### Crystals with the half-Heusler structure: lattice parameter a and density

MACE-MPA-0 calculations performed in MACE 0.3.16 provide the lattice parameter a and density of the 6 crystals with the half-Heusler structure collected here.

| crystal | a (Å) | density (g/cm³) |
|---|---|---|
| CeSO | 6.087 | 5.54 |
| AlCoCu | 5.550 | 5.81 |
| CeTeO | 6.805 | 5.98 |
| CeSeO | 6.362 | 6.06 |
| ZnGaAu | 6.138 | 9.54 |
| ThPdSn | 6.812 | 9.60 |

- Among these crystals, ThPdSn has the highest density (9.60 g/cm³) and CeSO the lowest density (5.54 g/cm³).
- A higher density is, for most entries, accompanied by a larger lattice parameter a.
- Compared with CeTeO, ZnGaAu combines a higher density (9.54 g/cm³ versus 5.98 g/cm³) with a smaller lattice parameter a (6.138 Å versus 6.805 Å), contrary to the tendency stated above.
- Descending the group gives CeSO 5.54 g/cm³, CeSeO 6.06 g/cm³, CeTeO 5.98 g/cm³, so the density does not vary monotonically with the position in the group.